This memo reports volume per atom and density of states near the Fermi level for 9 crystals that contain nickel. All values come from PBEsol calculations in VASP.

| crystal | volume per atom (Å³) | DOS within 0.2 eV of the Fermi level (states/eV per atom) |
|---|---|---|
| CoNi2AgGe4 (Pm) | 14.126 | 0.3 |
| Al5Co2NiCu2 (P4mm) | 12.003 | 0.4 |
| Ni2Ge (P-62m) | 11.567 | 0.4 |
| CoNiGe2 (Pmm2) | 12.600 | 0.5 |
| CoNiSn2 (Pnnm) | 16.594 | 0.6 |
| CoNi2Pd3Si3 (I-4m2) | 14.008 | 0.7 |
| NiSe (rock salt) | 14.728 | 0.7 |
| Co3Ni3W2 (Amm2) | 11.300 | 0.8 |
| TiNiPtRu (P4mm) | 13.525 | 1.1 |

TiNiPtRu tops the table in density of states near the Fermi level with 1.1 states/eV per atom. CoNi2AgGe4 sits at the bottom with 0.3 states/eV per atom. Across the table, the volume per atom and the density of states near the Fermi level vary without a clear connection. The volume per atom hardly separates CoNi2AgGe4 (14.126 Å³) from CoNi2Pd3Si3 (14.008 Å³), while the density of states near the Fermi level does: 0.3 states/eV per atom against 0.7 states/eV per atom. The 3 crystals that contain germanium have a mean density of states near the Fermi level of 0.4 states/eV per atom, the others 0.7 states/eV per atom. Some of these crystals exist only on paper, and calculations of this kind do not show whether all of them can be made.